Maximum atomic spin moment and distance to the site's neighbours across hafnium-doped crystals

For 11 hafnium-doped crystals we have calculated the maximum atomic spin moment and distance to the site's neighbours with r2SCAN+rVV10, using the unnamed plane-wave code, and the results are collected in the following table.

```
crystal    crystal structure                      defect  max. spin moment of an atom (μB)  mean distance to neighbours (Å)
ScTaO4                  P2/c  Hf-doped, cell of 24 atoms                             0.112                             2.09
LaVO4                 P2_1/c  Hf-doped, cell of 24 atoms                             0.662                             1.97
Co                       fcc  Hf-doped, cell of 27 atoms                             1.972                             2.57
ScVO4               I4_1/amd  Hf-doped, cell of 48 atoms                             0.130                             1.93
Sr3V2O8                 R-3m  Hf-doped, cell of 26 atoms                             0.248                             1.91
FeNi3             Cu3Au type  Hf-doped, cell of 32 atoms                             3.284                             2.57
YVO4                  I4_1/a  Hf-doped, cell of 24 atoms                             0.204                             1.96
ZnTe             zinc blende  Hf-doped, cell of 32 atoms                             1.000                             2.79
BiVO4                 I4_1/a  Hf-doped, cell of 24 atoms                             0.671                             2.23
NbVO5                     Cm  Hf-doped, cell of 28 atoms                             0.723                             2.05
LiLa2FeO6                R-3  Hf-doped, cell of 40 atoms                             2.379                             2.43
```

- The maximum atomic spin moment is largest for Hf-doped FeNi3, where it reaches 3.284 μB, and smallest for Hf-doped ScTaO4, where it comes to 0.112 μB.
- In most cases, a crystal with a larger distance to the site's neighbours also has a larger maximum atomic spin moment, though this should be read as a tendency rather than a strict rule.
- Looking closely, Hf-doped ScTaO4 and Hf-doped Sr3V2O8 do not fit the pattern. The distance to the site's neighbours is 2.09 Å for Hf-doped ScTaO4 and 1.91 Å for Hf-doped Sr3V2O8, while the maximum atomic spin moment is 0.112 μB for Hf-doped ScTaO4 and 0.248 μB for Hf-doped Sr3V2O8, so the maximum atomic spin moment of Hf-doped ScTaO4 is smaller.